Listed below are 9 crystals that contain scandium together with their density of states near the Fermi level and Fermi velocity. These values were obtained from calculations with r2SCAN performed in GPAW 26.7.0. The calculations used structures that had previously been relaxed with PBE. The column for the mean atomic mass was determined by the formula of each compound, not by the calculations.

```
crystal	structure	DOS within 0.2 eV of the Fermi level (states/eV per atom)	mean Fermi velocity (×10⁵ m/s)	mean atomic mass (u)
ScInPd2	Heusler	0.48	6.8	93
ScAuTe2	R3m	0.38	2.4	124
ScZn2Ru	Heusler	1.00	3.6	69
ScInAg2	Heusler	0.38	6.4	94
ScAg2	I4/mmm	0.38	5.5	87
ScInCu2	Heusler	0.35	6.4	72
ScZnAlPd	F-43m	0.40	5.7	61
ScCu2	I4/mmm	0.35	5.4	57
Sc2AgAu	Heusler	0.67	4.8	99
```

For these crystals, the Fermi velocity was not a useful guide to the density of states near the Fermi level, as the two showed no clear relation.